Listed below are 9 crystals of space group Pmc2_1 that contain germanium together with their longitudinal speed of sound, Debye temperature and lattice parameter a. All values were calculated with MACE-MPA-0 using MACE.

```
crystal   longitudinal speed of sound (km/s)  elastic Debye temperature (K)  a (Å)
Pd2SiGe                                  4.8                          325.7   3.42
Ru2SiGe                                  6.2                          477.9   3.03
Pt2SiGe                                  4.3                          269.8   3.68
YTaGe2                                   4.9                          328.2   3.86
NiIrGe2                                  4.6                          321.1   3.52
NiRuGe2                                  5.1                          386.4   3.16
PdPtSiGe                                 4.5                          289.7   3.59
ZrGeO4                                   5.9                          449.6   3.17
CoPtSiGe                                 5.2                          371.2   3.43
```

In general, the Debye temperature is lower where the lattice parameter a is larger. YTaGe2 and NiIrGe2 go against this. Although the lattice parameter a of YTaGe2 (3.86 Å) is larger than that of NiIrGe2 (3.52 Å), a higher Debye temperature is obtained for YTaGe2: 328.2 K against 321.1 K. The lattice parameter a of YTaGe2, 3.86 Å, is the largest value in the table. At the other end, 3.03 Å is obtained for Ru2SiGe.